# Calculated band gaps for crystals of space group C2/m

The table lists band gaps for 13 crystals of space group C2/m, calculated with LDA+U in GPAW. Before the calculations, each structure was relaxed with PBEsol. The mean atomic mass is not a calculated result but follows from the formula.

```
crystal	band gap (eV)	mean atomic mass (u)
AlFeBi2O6	0.000	60
Li2FeO3	0.000	20
Li3TiAl2O6	0.000	18
TiFeBi2O6	0.000	62
Li3Co2AuO6	0.000	36
FeRuBi2O6	0.000	67
Li3Al2NiO6	0.976	19
FeCuO2	1.015	38
ScInCu2O4	1.390	44
NaVO2	1.670	26
Sr2PtTeO6	1.893	59
Sr2NiTeO6	2.589	46
Li3Al2GaO6	5.193	20
```

Averaged over the 5 crystals that contain iron, the band gap is 0.203 eV. For the rest it is 1.714 eV. The mean atomic mass varies without clear regard to the band gap.